The table lists maximum gap near the Fermi level and maximum atomic spin moment for 8 point defects in crystals that contain hafnium, all calculated with PBE0@PBE in GPAW. Relaxation of the structures had been done with PBEsol, ahead of the calculations listed here.

```
crystal    crystal structure                                                               defect  max. gap near the Fermi level (eV)  max. spin moment of an atom (μB)
Zr3HfO8                 Amm2                           Zr vacancy (site 2 of 2), cell of 23 atoms                               3.298                             0.416
Hf2SiGeO8              I-4m2                                                              12.5% N                               2.983                             0.277
Mg2HfSiO6                 R3                                           Sb-doped, cell of 40 atoms                               3.006                             0.222
HfO2                I4_1/amd  Nb-doped, −0.5% biaxial strain in the (001) plane, cell of 30 atoms                               4.462                             0.648
Zr2HfSiO8                I-4                           Zr vacancy (4-fold site), cell of 23 atoms                               4.042                             0.399
Hf3Si3N8                  R3                           N vacancy (next to 1 Si), cell of 27 atoms                               1.919                             0.195
ZrHf3O8                 Amm2                                            N-doped, cell of 24 atoms                               3.429                             0.225
ZrHfO4                P2_1/m                                                              12.5% N                               2.802                             0.220
```

In most pairs of crystals, the one with the larger maximum atomic spin moment also had the larger maximum gap near the Fermi level. Against this tendency, the Zr vacancy in Zr3HfO8 had a larger maximum atomic spin moment than the Zr vacancy in Zr2HfSiO8 (0.416 μB and 0.399 μB) but a smaller maximum gap near the Fermi level (3.298 eV and 4.042 eV). The largest maximum gap near the Fermi level was found for Nb-doped HfO2, at 4.462 eV. The smallest maximum gap near the Fermi level was that of the N vacancy in Hf3Si3N8, at 1.919 eV.